## Table of formation energy, density of states near the Fermi level, volume per atom and lattice parameter c for crystals of space group P3m1 that contain nitrogen

For 6 crystals of space group P3m1 that contain nitrogen, the formation energy, density of states near the Fermi level, volume per atom and lattice parameter c were calculated with OFR2, using VASP, and are given below.

```json
[
  {"crystal": "ZrHfNb2N4", "formation energy (eV/atom)": -1.645, "DOS within 0.2 eV of the Fermi level (states/eV per atom)": 0.3, "volume per atom (Å³)": 11.086, "c (Å)": 10.9896},
  {"crystal": "ZrTaNb2N4", "formation energy (eV/atom)": -1.494, "DOS within 0.2 eV of the Fermi level (states/eV per atom)": 0.2, "volume per atom (Å³)": 10.849, "c (Å)": 11.1232},
  {"crystal": "ZrNb2VN4", "formation energy (eV/atom)": -1.437, "DOS within 0.2 eV of the Fermi level (states/eV per atom)": 0.3, "volume per atom (Å³)": 10.364, "c (Å)": 10.8974},
  {"crystal": "Ti3VAl2N2", "formation energy (eV/atom)": -1.206, "DOS within 0.2 eV of the Fermi level (states/eV per atom)": 0.5, "volume per atom (Å³)": 12.555, "c (Å)": 13.4504},
  {"crystal": "ZrNb2WN4", "formation energy (eV/atom)": -1.199, "DOS within 0.2 eV of the Fermi level (states/eV per atom)": 0.4, "volume per atom (Å³)": 10.736, "c (Å)": 11.2222},
  {"crystal": "Ti3TaAl2N2", "formation energy (eV/atom)": -1.186, "DOS within 0.2 eV of the Fermi level (states/eV per atom)": 0.4, "volume per atom (Å³)": 13.134, "c (Å)": 13.7238}
]
```

The calculated formation energy was highest for Ti3TaAl2N2 (-1.186 eV/atom) and lowest for ZrHfNb2N4 (-1.645 eV/atom). Where the lattice parameter c was larger, the formation energy was usually higher too. One counterexample was ZrHfNb2N4, whose lattice parameter c of 10.9896 Å was larger than that of ZrNb2VN4, at 10.8974 Å. Its formation energy, -1.645 eV/atom, was nevertheless lower than the -1.437 eV/atom found for ZrNb2VN4.